Worked example: electron affinity and minimum direct gap of films with (11-20) faces

This exercise uses 10 films with (11-20) faces. Their electron affinity and minimum direct gap come from calculations with r2SCAN in VASP. The crystal structures were relaxed beforehand with PBEsol.

| crystal | crystal structure | film | electron affinity (eV) | minimum direct gap (eV) |
|---|---|---|---|---|
| Ag6TeO6(11-20) | R-3 | 5.1 Å | 4.861 | 0.327 |
| Al4SbAs2P(11-20) | R3m | 10.2 Å | 4.547 | 1.062 |
| AlGa3As2P2(11-20) | R3m | 9.8 Å | 4.367 | 1.580 |
| AlGa4P5(11-20) | R3m | 7.7 Å | 4.200 | 1.903 |
| AlGaSbAs(11-20) | R3m | 8.3 Å | 4.088 | 1.365 |
| SnPbSeS(11-20) | R3m | 6.3 Å | 3.895 | 0.727 |
| Al2AsP(11-20) | R3m | 3.9 Å | 3.683 | 2.538 |
| Si3Ge2Sn(11-20) | P3m1 | 8.1 Å, H-capped | 3.300 | 1.415 |
| Si2GeSn(11-20) | R3m | 4.1 Å, H-capped | 2.898 | 2.272 |
| MgO2(11-20) | R-3m | 6.3 Å | 2.004 | 3.038 |

MgO2(11-20) has the largest minimum direct gap in the table, 3.038 eV. The smallest minimum direct gap belongs to Ag6TeO6(11-20), with 0.327 eV. As a rule, the minimum direct gap is smaller in the crystals whose electron affinity is larger. The rule is not strict. Compare AlGa3As2P2(11-20) and SnPbSeS(11-20). The electron affinity is larger for AlGa3As2P2(11-20), 4.367 eV against 3.895 eV. Still, the minimum direct gap of AlGa3As2P2(11-20) is larger, 1.580 eV against 0.727 eV.